## Single layers, with calculated mean nearest-neighbour distance, energy above the bulk and maximum atomic spin moment

This page collects calculated values of mean nearest-neighbour distance, energy above the bulk and maximum atomic spin moment for 17 single layers. All calculations were carried out in VASP 6.6.1 with rev-vdW-DF2.

| crystal | mean nearest-neighbour distance (Å) | energy above the bulk (J/m²) | max. spin moment of an atom (μB) |
|---|---|---|---|
| Cr2Cl3F3 | 2.1016 | 0.200 | 2.84 |
| Ni2SbPS6 | 2.2187 | 0.383 | 0.58 |
| Fe2PCl | 2.3281 | 0.441 | 2.18 |
| NiSnP2Se6 | 2.3508 | 0.291 | 1.11 |
| MnNiSe2 | 2.3574 | 0.377 | 3.17 |
| TiCrS4 | 2.3579 | 0.416 | 2.17 |
| VCl3 | 2.3688 | 0.230 | 1.84 |
| Ni3BrCl5 | 2.3973 | 0.232 | 1.42 |
| MoCl3 | 2.4027 | 0.226 | 0.80 |
| Cr2Br3Cl3 | 2.4064 | 0.223 | 2.88 |
| Fe2AsCl | 2.4239 | 0.364 | 2.29 |
| Fe2TeSe | 2.4323 | 0.441 | 1.78 |
| MoSn2S6 | 2.4851 | 0.338 | 0.63 |
| NiICl | 2.5332 | 0.287 | 1.30 |
| MnNiI2Cl2 | 2.5583 | 0.242 | 4.35 |
| CrBiS2Br2 | 2.5894 | 0.225 | 2.95 |
| NiIBr | 2.6146 | 0.260 | 1.27 |

Among the crystals listed, MnNiI2Cl2 has the largest maximum atomic spin moment, at 4.35 μB, while Ni2SbPS6 has the smallest, at 0.58 μB. Within this table, knowing the energy above the bulk of a crystal gives little indication of its maximum atomic spin moment.